## Table of net spin moments per atom for crystals of four elements

This table collects calculated net spin moments per atom for 12 crystals of four elements, obtained with AM05 in SIESTA 5.4.2. Before these calculations, the structures were relaxed with PBE. Unlike the other columns, the mean atomic mass is not calculated but taken from the formula.

```
crystal     structure  mean atomic mass (u)  net moment per atom (μB)
V2MnFeO7           C2                  29.5                     0.818
LiTiPbH6       P4/nmm                  29.8                     0.088
LiTiPbH6        F-43m                  29.8                     0.047
Mg2ZnCuO4        P4mm                  30.2                     0.000
MnCuRh2F12        P-1                  34.5                     0.254
Cr3Mo3CN5        P3m1                  43.8                     0.577
La2AlRuO6        I4/m                  50.2                     0.099
CdCuSn2O6          R3                  50.9                     0.100
Nb3Mo3CN5        P3m1                  54.1                     0.001
TiAl2Co2W      C222_1                  67.3                     0.000
Ta2NbVC4        P-6m2                  69.2                     0.000
CoNiCuRh           C2                  71.0                     0.797
```

No clear trend links the mean atomic mass to the net spin moment per atom here. V2MnFeO7 and LiTiPbH6 (F-43m) have nearly the same mean atomic mass (29.5 u and 29.8 u) but clearly different net spin moments per atom (0.818 μB and 0.047 μB). A calculated result does not prove that a crystal can be made. Some of the crystals in this set exist only on paper.